**The distance to the site's neighbours and change in volume per atom of chlorine-doped crystals**

The following table gathers the distance to the site's neighbours and change in volume per atom of 13 chlorine-doped crystals. All values come from calculations with CHGNet 0.3.0+D3(BJ), carried out in the chgnet package.

| crystal | crystal structure | defect | mean distance to neighbours (Å) | change in volume (%) |
|---|---|---|---|---|
| WMoSeS3 | P3m1 | Cl-doped, cell of 36 atoms | 2.4947 | 0.26 |
| HfSnSe4 | P-3m1 | Cl-doped, cell of 24 atoms | 2.8306 | 0.13 |
| GaS | P6_3/mmc | Cl-doped, cell of 32 atoms | 2.6530 | 1.51 |
| Hg6TeSe3S2 | P3m1 | Cl-doped, cell of 48 atoms | 2.8208 | 0.40 |
| Cd2HgSeS2 | P3m1 | Cl-doped, cell of 36 atoms | 2.7899 | 0.87 |
| Sn4Se5S3 | Cm | Cl-doped, cell of 24 atoms | 2.7549 | 1.08 |
| SbSBr | Pnma | Cl-doped, cell of 24 atoms | 2.7685 | 1.51 |
| Mo2SeS3 | P-3m1 | Cl-doped, cell of 36 atoms | 2.5073 | -0.04 |
| HfSO | P2_13 | Cl-doped, cell of 24 atoms | 2.4358 | 4.80 |
| Zn2SeS | P-4m2 | Cl-doped, +2% biaxial strain in the (001) plane, cell of 32 atoms | 2.5210 | 0.08 |
| TiSnS4 | P-3m1 | Cl-doped, cell of 24 atoms | 2.5239 | 0.67 |
| ZrHfSeS3 | P3m1 | Cl-doped, cell of 24 atoms | 2.6475 | 0.02 |
| ZrHfSe2S2 | P3m1 | Cl-doped, cell of 24 atoms | 2.6415 | 0.07 |

Setting the change in volume per atom beside the distance to the site's neighbours, we see no recognizable trend in the values of this table. The distance to the site's neighbours is largest for Cl-doped HfSnSe4, where it reaches 2.8306 Å, and smallest for Cl-doped HfSO, where it comes to 2.4358 Å.